The following table gives the minimum direct gap, lattice thermal conductivity at 300 K, mean nearest-neighbour distance and maximum zone-centre phonon frequency without LO shift of 11 crystals of space group Imm2, as calculated in the unnamed code with PBEsol.

```
crystal     minimum direct gap (eV)  lattice thermal conductivity at 300 K (W/(m K))  mean nearest-neighbour distance (Å)  max. phonon at Γ, no LO shift (cm⁻¹)
Cd3Te2Se                      0.473                                             4.85                                 2.70                                179.45
Al2Ga3P5                      1.483                                            38.19                                 2.36                                443.89
Zn2CdS3                       1.572                                            14.04                                 2.35                                326.79
Al2Ga3Sb5                     0.527                                            28.62                                 2.65                                315.07
ZnCd2SeS2                     1.033                                             9.70                                 2.41                                305.82
BeHg2S3                       0.532                                             2.02                                 2.25                                542.76
ZnCd2Te3                      0.764                                             5.36                                 2.69                                176.02
SiGe5                         0.466                                            38.78                                 2.42                                385.51
Ga2InP3                       1.206                                            44.68                                 2.38                                374.17
AlGa2Sb2As                    0.530                                            21.73                                 2.52                                323.93
Zn2CdSe3                      0.872                                             7.64                                 2.47                                218.95
```

- The highest maximum zone-centre phonon frequency without LO shift in the table belongs to BeHg2S3 (542.76 cm⁻¹), and the lowest belongs to ZnCd2Te3 (176.02 cm⁻¹).
- In most cases, a larger mean nearest-neighbour distance goes together with a lower maximum zone-centre phonon frequency without LO shift.
- One exception: Al2Ga3Sb5 has a larger mean nearest-neighbour distance than Zn2CdSe3 (2.65 Å against 2.47 Å), while the maximum zone-centre phonon frequency without LO shift of Al2Ga3Sb5 is higher (315.07 cm⁻¹ against 218.95 cm⁻¹).
- The 5 crystals that contain cadmium have a mean maximum zone-centre phonon frequency without LO shift of 241.41 cm⁻¹. For the others, the mean is 397.56 cm⁻¹.